Calculations with LDA, carried out in GPAW, provide the minimum direct gaps of the 9 crystals of space group C2 that contain selenium listed below. The geometries were taken from an earlier relaxation with PBEsol. The values of mean atomic mass were taken from the formulas and are not outputs of the calculations.

```
crystal      minimum direct gap (eV)  mean atomic mass (u)
TeSe5                           0.27                    87
Nb2ZnCdSe7                      0.35                    83
CdHgSnSe2S2                     0.66                    93
PtSn3Se2S6                      0.72                    75
ZnHgSnSe2S2                     0.74                    87
MgHgSnSe2S2                     1.12                    81
Sc2Cu2SeS3                      1.29                    49
Al2Ag2SeS3                      1.51                    56
Li2Ga2TeSe3                     1.86                    65
```

At 1.86 eV, the minimum direct gap of Li2Ga2TeSe3 is the largest in this set. That of TeSe5, at 0.27 eV, is the smallest. A tendency is apparent: where the minimum direct gap is larger, the mean atomic mass is usually lower. One exception is Li2Ga2TeSe3, compared with Sc2Cu2SeS3. Although the minimum direct gap of Li2Ga2TeSe3 is larger (1.86 eV against 1.29 eV), its mean atomic mass (65 u) is higher than that of Sc2Cu2SeS3 (49 u).